Calculated mean nearest-neighbour distance and maximum zone-centre phonon frequency without LO shift of crystals that contain antimony

Listed: 10 crystals that contain antimony, with their mean nearest-neighbour distance and maximum zone-centre phonon frequency without LO shift from optB88-vdW calculations in SIESTA 5.4.2. The mean atomic mass follows directly from the formula and was not calculated.

\begin{tabular}{lrrrr}
\hline
crystal & structure & mean atomic mass (u) & mean nearest-neighbour distance (Å) & max. phonon at Γ, no LO shift (cm⁻¹) \\
\hline
Y4Bi3Sb & Pm-3m & 138.0 & 3.1396 & 152.7 \\
TaSbBr8 & P2/m & 94.2 & 2.5812 & 243.3 \\
ScSbTeSe2 & R3m & 90.5 & 2.8277 & 244.9 \\
Al3BiSb2 & I-4m2 & 88.9 & 2.7310 & 319.2 \\
NaSrSb & half-Heusler & 77.5 & 3.2898 & 146.6 \\
AlGa2SbAs2 & I-4m2 & 73.0 & 2.5478 & 344.6 \\
InBSbP & R3m & 69.6 & 2.2266 & 662.5 \\
TaSbO5 & I4mm & 54.7 & 1.9147 & 960.1 \\
Na3Sb & P6\_3/mmc & 47.7 & 3.1218 & 199.6 \\
K2SrSb2O7 & I4/mmm & 43.4 & 2.1698 & 681.5 \\
\hline
\end{tabular}

The mean nearest-neighbour distance tends to be smaller where the maximum zone-centre phonon frequency without LO shift is higher. An exception: the maximum zone-centre phonon frequency without LO shift of ScSbTeSe2 is higher than that of TaSbBr8 (244.9 cm⁻¹ against 243.3 cm⁻¹), but its mean nearest-neighbour distance is larger (2.8277 Å against 2.5812 Å). The highest maximum zone-centre phonon frequency without LO shift belongs to TaSbO5, at 960.1 cm⁻¹. The lowest belongs to NaSrSb, at 146.6 cm⁻¹.